The mean nearest-neighbour distance and formation energy shown here for 9 crystals of three elements are calculated values. SevenNet 0.13.0 was used, with SevenNet-l3i5 as the method.

| crystal | structure | mean nearest-neighbour distance (Å) | formation energy (eV/atom) |
|---|---|---|---|
| GdLuO3 | Pnma | 2.21 | −3.540 |
| HfSn3O8 | P-42m | 2.05 | −1.984 |
| Fe2CoNi2 | P4/m | 2.47 | −0.091 |
| HfTaNi2 | P4/mmm | 2.66 | −0.310 |
| AuHgPb8 | C222 | 3.03 | −0.005 |
| RbSnF3 | cubic perovskite | 2.57 | −2.493 |
| ZnSnN2 | Pna2_1 | 2.08 | −0.003 |
| Cu3AsSe3 | R3c | 2.42 | −0.070 |
| Ga2InAs3 | Cm | 2.52 | −0.301 |

For ZnSnN2, a formation energy of −0.003 eV/atom is calculated, which is the highest in the table. The lowest formation energy is that of GdLuO3, −3.540 eV/atom. The mean nearest-neighbour distance cannot be told from the formation energy here, since no clear relation between the two is found.